Point defects in crystals that contain tantalum and their substitution energy, maximum atomic spin moment and gap between filled and empty levels

This update covers 10 point defects in crystals that contain tantalum, with the substitution energy, maximum atomic spin moment and gap between filled and empty levels of each calculated with PBEsol in Quantum ESPRESSO 7.5.

```
crystal,crystal structure,defect,substitution energy (eV),max. spin moment of an atom (μB),gap between filled and empty levels (eV)
Ta2O5,Cmmm,"N-doped, cell of 28 atoms",5.3,0.559,0.6
ScTaPb2O6,Amm2,"Cu-doped, cell of 40 atoms",2.9,0.558,0.7
ScTaO4,I-4m2,"N-doped, cell of 30 atoms",5.1,0.536,0.5
YTaO4,P2_1,"N-doped, cell of 24 atoms",5.1,0.504,0.7
KTaO3,cubic perovskite,"N-doped, cell of 40 atoms",5.3,0.504,0.0
LiTaO3,R3c,"Hg-doped, cell of 40 atoms",5.9,0.185,0.1
Sc2TaNbO8,P2,"Cd-doped, cell of 24 atoms",8.4,0.161,0.0
Li2TaNbO6,R3,"Zr-doped, cell of 40 atoms",1.6,0.070,0.0
LaMg2TaO6,R-3,"Sr-doped, cell of 40 atoms",3.6,0.063,0.0
TaNbN2,P-6m2,"Bi-doped, cell of 48 atoms",7.0,0.007,0.0
```

Of the crystals in the table, N-doped Ta2O5 has the largest maximum atomic spin moment, at 0.559 μB, and Bi-doped TaNbN2 the smallest, at 0.007 μB. On the whole, the gap between filled and empty levels follows the maximum atomic spin moment upward, although some crystals may not fit the trend. The trend does not hold for N-doped Ta2O5 compared with N-doped YTaO4. With 0.559 μB against 0.504 μB, N-doped Ta2O5 has the larger maximum atomic spin moment, but its gap between filled and empty levels of 0.6 eV is smaller than that of N-doped YTaO4, which is 0.7 eV. Averaged over the 3 crystals that contain niobium, the maximum atomic spin moment is 0.079 μB. The other crystals average 0.416 μB.

Defects are taken as neutral throughout, and atoms are exchanged with the pure elements when computing their energies.